### Ionisation energy, electron affinity and band gap of films that contain selenium

Here are 9 films that contain selenium, and for each one we've got the ionisation energy, electron affinity and band gap, computed with HSE06@PBE using GPAW. The atomic positions and cells were relaxed with r2SCAN first.

```
crystal          crystal structure    film  ionisation energy (eV)  electron affinity (eV)  band gap (eV)
Pb3TeSe2(001)                 Immm  19.8 Å                    4.66                   4.015            0.6
Pb4TeSeS2(100)                C2/m  21.1 Å                    5.36                   4.315            1.0
MgPbSeS(11-20)               P-6m2   5.9 Å                    5.32                   4.121            1.2
PbSe(001)                rock salt  12.4 Å                    4.76                   3.332            1.4
HfSe2(001)                  P2_1/c  13.2 Å                    5.79                   3.985            1.8
MgHgTeSe(11-20)                R3m   6.7 Å                    5.78                   3.632            2.2
ZnCdSe2(11-20)                 R3m   8.3 Å                    6.33                   3.911            2.4
Cd2SeS(10-10)               P6_3mc   3.7 Å                    6.22                   3.716            2.5
Zn3SeS2(010)                  Imm2  11.6 Å                    6.51                   3.467            3.0
```

- In most cases, a crystal with a higher ionisation energy also has a larger band gap.
- It doesn't hold for Pb4TeSeS2(100) compared with PbSe(001). Its ionisation energy is higher (5.36 eV against 4.76 eV), yet its band gap, at 1.0 eV, is smaller than that of PbSe(001), at 1.4 eV.
- The largest band gap in the table belongs to Zn3SeS2(010), at 3.0 eV, and the smallest to Pb3TeSe2(001), at 0.6 eV.
- Of the crystals listed, 4 contain lead. Their band gap averages 1.1 eV, against 2.4 eV for the remaining ones.